For 8 point defects in crystals that contain oxygen, we calculated the maximum atomic spin moment and density of states near the Fermi level with PBEsol, using Quantum ESPRESSO. The results are given below.

```
crystal,crystal structure,defect,max. spin moment of an atom (μB),DOS within 0.4 eV of the Fermi level (states/eV per atom)
CoO,R-3m,"Li interstitial, cell of 29 atoms",2.24,0.81
Fe3O4,Fd-3m,"Cr-doped, cell of 28 atoms",3.33,0.45
TiAlO3,R3c,"Ti-on-Al antisite, cell of 40 atoms",0.59,0.42
TiVO4,P-42_1m,"V-on-Ti antisite, cell of 24 atoms",0.82,0.39
CrO2,P4_2/mnm,"In-doped, cell of 24 atoms",1.71,0.37
BaYFeCuO5,P4mm,20% N,2.16,0.30
Cr3WO8,Cmmm,"Li interstitial, cell of 25 atoms",2.10,0.30
ScMnO3,P6_3cm,"Zr-doped, cell of 30 atoms",3.05,0.21
```

Across these crystals, the density of states near the Fermi level does not follow the maximum atomic spin moment in any clear way.